For 9 films with (11-20) faces that contain carbon, the electron affinity, minimum direct gap and ionisation energy given below were calculated at the PBE level using Quantum ESPRESSO.

```
crystal          crystal structure             film  electron affinity (eV)  minimum direct gap (eV)  ionisation energy (eV)
Si3C(11-20)                   P3m1            3.4 Å                     4.4                     0.17                   4.603
Al4C3(11-20)                  R-3m            5.0 Å                     4.4                     0.43                   4.639
SiC(11-20)                   P-6m2            9.3 Å                     4.3                     1.02                   5.027
SiC3(11-20)                    R3m            4.3 Å                     4.2                     0.51                   4.676
GeSn2C(11-20)                 P3m1            7.9 Å                     4.1                     0.57                   4.452
LiBC(11-20)               P6_3/mmc            5.5 Å                     3.4                     0.81                   4.177
BaCd2TeC(11-20)               P3m1            4.4 Å                     2.7                     0.79                   3.400
Li3LaSeC(11-20)               P3m1            4.0 Å                     2.4                     0.62                   2.918
SnC(11-20)                wurtzite  7.2 Å, H-capped                     2.3                     2.49                   4.793
```

Separating the table into the 3 crystals that contain silicon and the rest gives mean values of electron affinity of 4.3 eV and 3.2 eV, respectively. Minimum direct gap and electron affinity broadly run against each other in this set, with a larger minimum direct gap usually matched by a smaller electron affinity. SiC(11-20) and Li3LaSeC(11-20) run against this tendency. The minimum direct gap of SiC(11-20) is larger (1.02 eV against 0.62 eV), yet its electron affinity is larger (4.3 eV against 2.4 eV).